## Results for films with (110) faces: mean nearest-neighbour distance and surface energy

The table below lists the mean nearest-neighbour distance and surface energy of 14 films with (110) faces, calculated with MACE-MPA-0 in MACE.

```
crystal        crystal structure    film  mean nearest-neighbour distance (Å)  surface energy (J/m²)
Ta(110)                      bcc   4.6 Å                                2.748                  2.217
Mg2AgPt(110)              P4/mmm   4.4 Å                                2.742                  0.950
LiGa2Pd(110)             Heusler   4.4 Å                                2.655                  0.697
AlPd(110)                  P2_13  13.7 Å                                2.560                  1.584
HfFe2W(110)               P4/mmm   6.4 Å                                2.547                  2.225
FeNi(110)                 P4/nmm   5.3 Å                                2.469                  2.407
NbP(110)                  I4_1md   8.2 Å                                2.463                  1.848
MnFe(110)                 P4/mmm  10.3 Å                                2.451                  2.819
Li2S(110)           antifluorite  16.0 Å                                2.441                  0.492
CoNi(110)                 P4/mmm   6.9 Å                                2.401                  2.434
MgZnO2(110)               P4/mmm   6.4 Å                                2.140                  0.726
Ti3Pb2O8(110)               C2/m   5.3 Å                                1.940                  0.512
VMnB8(110)                  P2/m   7.4 Å                                1.784                  2.228
BN(110)              zinc blende   8.9 Å                                1.529                  2.879
```

Knowing the mean nearest-neighbour distance of a crystal in this table gives no clear indication of its surface energy. Although the mean nearest-neighbour distance of Li2S(110) (2.441 Å) is close to that of CoNi(110) (2.401 Å), their surface energy differs clearly: 0.492 J/m² against 2.434 J/m². Of the crystals in the table, 3 contain iron. Their mean surface energy is 2.484 J/m², against 1.506 J/m² for the others.